### Poisson's ratio and minimum optical phonon frequency for a set of crystals that contain calcium

The table lists the Poisson's ratio and minimum optical phonon frequency of 7 crystals that contain calcium. All values were calculated with PET-OMAD-S in UPET 0.3.1.

| crystal | Poisson's ratio | min. optical phonon at Γ (cm⁻¹) |
|---|---|---|
| CaMg2AsN (P4/mmm) | 0.1948 | −87 |
| CaMg2SbN (P4/mmm) | 0.1815 | 53 |
| Ca6AsPCl6 (P4/mmm) | 0.2301 | 61 |
| CaMg2BiN (P4/mmm) | 0.1941 | 68 |
| Ca2AsCl (R-3m) | 0.2196 | 82 |
| BaCaSi4 (P2/m) | 0.2524 | 107 |
| CaRu2Ge2 (I4/mmm) | 0.2965 | 124 |

The highest minimum optical phonon frequency here is 124 cm⁻¹, for CaRu2Ge2. The lowest is −87 cm⁻¹, for CaMg2AsN. A higher Poisson's ratio usually goes with a higher minimum optical phonon frequency here. This is a tendency, not a strict rule. CaMg2AsN and CaMg2SbN do not fit the tendency. The Poisson's ratio is 0.1948 for CaMg2AsN and 0.1815 for CaMg2SbN. The minimum optical phonon frequency is −87 cm⁻¹ for CaMg2AsN and 53 cm⁻¹ for CaMg2SbN, so the minimum optical phonon frequency of CaMg2AsN is lower. In the series CaMg2AsN −87 cm⁻¹, CaMg2SbN 53 cm⁻¹, CaMg2BiN 68 cm⁻¹, one element moves down its group of the periodic table. The minimum optical phonon frequency rises at each step.

Imaginary phonon frequencies are given here as negative numbers. A frequency of this kind means that the structure is unstable in this form.